# Table of maximum zone-centre phonon frequency without LO shift, basal-plane thermal expansion coefficient at 300 K and minimum optical phonon frequency, crystals that contain sodium

Calculated values of maximum zone-centre phonon frequency without LO shift, basal-plane thermal expansion coefficient at 300 K and minimum optical phonon frequency for 11 crystals that contain sodium follow. Method: PET-OMAD-S. Program: UPET 0.3.1.

| crystal | structure | max. phonon at Γ, no LO shift (cm⁻¹) | basal-plane thermal expansion coefficient at 300 K (×10⁻⁶/K) | min. optical phonon at Γ (cm⁻¹) |
|---|---|---|---|---|
| NaZnAs | P4/nmm | 223 | 31.88 | 74.4 |
| NaTiS2 | R-3m | 385 | 17.47 | 151.8 |
| NaInSi | P4/nmm | 273 | 25.07 | 84.8 |
| KNaTe | P4/nmm | 185 | 35.08 | 56.7 |
| NaNbS2 | P6_3/mmc | 398 | 5.82 | 51.7 |
| NaNbSe2 | P6_3/mmc | 304 | 7.35 | 39.2 |
| NaInSe2 | R-3m | 199 | 18.74 | 92.9 |
| NaAlSi | P4/nmm | 393 | 17.44 | 123.8 |
| NaTlO2 | R-3m | 417 | 14.37 | 129.5 |
| NaSrP | P-62m | 245 | 15.89 | 89.2 |
| NaInO2 | R-3m | 465 | 14.80 | 142.8 |

A higher maximum zone-centre phonon frequency without LO shift mostly goes with a smaller basal-plane thermal expansion coefficient at 300 K in this table. One case against the trend: for NaTiS2 the maximum zone-centre phonon frequency without LO shift is 385 cm⁻¹ and the basal-plane thermal expansion coefficient at 300 K is 17.47 ×10⁻⁶/K, for NaSrP the maximum zone-centre phonon frequency without LO shift is 245 cm⁻¹ and the basal-plane thermal expansion coefficient at 300 K is 15.89 ×10⁻⁶/K. The higher maximum zone-centre phonon frequency without LO shift here comes with the larger basal-plane thermal expansion coefficient at 300 K.